**The maximum zone-centre phonon frequency without LO shift, band gap and minimum optical phonon frequency of crystals of three elements, calculated**

The table gives maximum zone-centre phonon frequency without LO shift, band gap and minimum optical phonon frequency for 6 crystals of three elements, calculated with SCAN in VASP. Mean atomic mass is not a calculated result. It follows from the formula.

```
crystal	structure	max. phonon at Γ, no LO shift (cm⁻¹)	mean atomic mass (u)	band gap (eV)	min. optical phonon at Γ (cm⁻¹)
MgBe2As2	P-3m1	478.10	38.43	0.8	104
SrSnO3	cubic perovskite	697.77	50.87	2.1	77
AlInBi2	P-4m2	283.63	139.94	0.0	58
AlInAs2	P-4m2	348.85	72.91	1.1	55
Al2PbTe4	I422	348.25	110.22	1.1	-57
TiGeO3	cubic perovskite	577.26	33.70	2.3	-239
```

The tendency is for the band gap to be larger in crystals whose maximum zone-centre phonon frequency without LO shift is higher. MgBe2As2 goes against this. Its maximum zone-centre phonon frequency without LO shift is higher than that of Al2PbTe4 (478.10 cm⁻¹ against 348.25 cm⁻¹), yet its band gap is smaller (0.8 eV against 1.1 eV). Mean band gap: 0.7 eV for the 3 crystals that contain aluminium, 1.7 eV for the rest. The table lists imaginary frequencies as negative values. Where one appears, the structure is not stable in this form.